### Exercise on crystals of space group P4/m: band gaps

Using GPAW 26.7.0 at the LDA level, we computed the band gaps of 7 crystals of space group P4/m. The table collects these results. Keep in mind that the geometries come from a PBE relaxation carried out beforehand. The column with the mean atomic mass comes straight from the formula, not from the calculations.

| crystal | band gap (eV) | mean atomic mass (u) |
|---|---|---|
| Li2BiSbO6 | 0.000 | 44 |
| Sr2HfPbO6 | 1.242 | 66 |
| Li2TaSbO6 | 1.524 | 41 |
| Na2TaNbO6 | 1.829 | 42 |
| Li2TaNbO6 | 1.922 | 38 |
| Sr2HfSnO6 | 3.111 | 57 |
| Sr2ZrHfO6 | 3.320 | 54 |

Sorting the crystals by mean atomic mass does not bring any order into the band gap.